## Calculated distance to the site's neighbours, change in volume per atom and substitution energy for silicon-doped crystals

For 14 silicon-doped crystals, the distance to the site's neighbours, change in volume per atom and substitution energy below were calculated with SevenNet-l3i5 in SevenNet 0.13.0.

```
crystal    crystal structure                                                                defect  mean distance to neighbours (Å)  change in volume (%)  substitution energy (eV)
ZrHfGe2O8                I-4                                            Si-doped, cell of 24 atoms                           1.6826                 -1.62                    -2.982
Al10WMo                 P312                                            Si-doped, cell of 36 atoms                           2.7905                 -0.45                     0.265
ScAl2            cubic Laves                                            Si-doped, cell of 24 atoms                           2.6747                 -1.34                    -0.162
AlGaInP3                P3m1                                            Si-doped, cell of 36 atoms                           2.3081                 -0.56                     1.036
AlGa5PN5                  R3                                            Si-doped, cell of 24 atoms                           1.8849                 -0.84                    -0.389
AlBO3                   R-3c                                            Si-doped, cell of 40 atoms                           1.6662                  1.70                     1.595
Li2PtSb                F-43m                                            Si-doped, cell of 32 atoms                           2.5240                 -2.80                    -0.241
NbAl6Mo               P4/mmm                                            Si-doped, cell of 32 atoms                           2.7393                 -0.32                    -0.004
VAl3                  I4/mmm                                            Si-doped, cell of 36 atoms                           2.7296                 -0.65                    -0.119
YSc4N5                  R-3m                                            Si-doped, cell of 30 atoms                           2.5678                  3.86                     5.099
Ge                  P6_3/mmc                                            Si-doped, cell of 36 atoms                           2.4265                 -0.49                     0.025
TiN                rock salt                                            Si-doped, cell of 54 atoms                           1.9478                 -0.56                     3.477
SrCu2Sb2                Cmme                                            Si-doped, cell of 30 atoms                           2.3764                 -1.67                     0.172
InN                 wurtzite  Si-doped, −1.5% biaxial strain in the (0001) plane, cell of 36 atoms                           2.4244                  2.20                     3.091
```

The substitution energy tends to be higher where the change in volume per atom is larger. One exception: Si-doped NbAl6Mo has a larger change in volume per atom than Si-doped AlGaInP3 (-0.32 % against -0.56 %), while its substitution energy is lower (-0.004 eV against 1.036 eV). Another pair runs against the tendency: Si-doped AlGa5PN5 has the larger change in volume per atom (-0.84 %, against -1.67 % for Si-doped SrCu2Sb2) but the lower substitution energy (-0.389 eV, against 0.172 eV). Si-doped YSc4N5 has the highest substitution energy in the table (5.099 eV), and Si-doped ZrHfGe2O8 has the lowest (-2.982 eV).

The pure elements serve as the reservoir for exchanged atoms, and every defect is neutral.